Here 21 films that contain tantalum are set side by side by their density of states near the Fermi level and work function. Every value was computed with PBEsol using CP2K. All values refer to crystal structures that were relaxed beforehand with PBE.

| crystal | crystal structure | film | DOS within 0.2 eV of the Fermi level (states/eV per atom) | work function (eV) |
|---|---|---|---|---|
| Ta5Nb2B7(110) | – | 11 Å, Nb at the surface | 0.5 | 4.2 |
| TaNbTc2(110) | Heusler | 9.0 Å | 0.8 | 4.9 |
| TaNbRu2(110) | P4/mmm | 8.7 Å | 1.0 | 4.9 |
| TiTa2(001) | – | 10 Å, Ti at the surface | 1.4 | 3.3 |
| TaB(110) | – | 11 Å, Ta at the surface | 0.5 | 4.5 |
| TaNbC2(11-20) | R-3m | 7.9 Å | 0.5 | 4.2 |
| TaMnSi4(100) | C2/m | 11.7 Å | 0.5 | 4.8 |
| TaV4(110) | C2/m | 8.1 Å | 1.4 | 4.4 |
| TiTa2C3(001) | Immm | 18.8 Å | 0.3 | 4.2 |
| Ta2Au(001) | – | 10 Å, Au at the surface | 0.9 | 5.2 |
| TaW2MoN4(11-20) | P3m1 | 5.8 Å | 0.5 | 4.3 |
| Ta5Nb10As6N9(10-10) | – | 7 Å, As at the surface | 0.5 | 4.4 |
| Ta3SiGe5(001) | C2 | 6.8 Å | 0.7 | 4.6 |
| TaWN2(100) | Imm2 | 5.8 Å | 0.6 | 4.6 |
| Zr2Ta5B7(110) | – | 11 Å, Zr at the surface | 0.5 | 3.6 |
| TaNi3(100) | Pmmn | 10.6 Å | 0.6 | 5.0 |
| TaNbW3(110) | I4mm | 9.1 Å | 0.8 | 4.8 |
| TaMoN(100) | P4/nmm | 4.6 Å | 0.7 | 4.2 |
| ZrHf2TaSi4(100) | – | 11 Å, Ta at the surface | 0.4 | 4.3 |
| TiTaS2(100) | Imm2 | 9.8 Å | 0.9 | 3.9 |
| Ta2C(10-10) | CdI2 type | 13.5 Å | 0.7 | 3.7 |

The work function and the density of states near the Fermi level show no clear connection in this table. Taken as a group, the 3 crystals that contain titanium reach an average work function of 3.8 eV, whereas the rest average 4.5 eV. The work function spans a range from 3.3 eV for TiTa2(001) up to 5.2 eV for Ta2Au(001).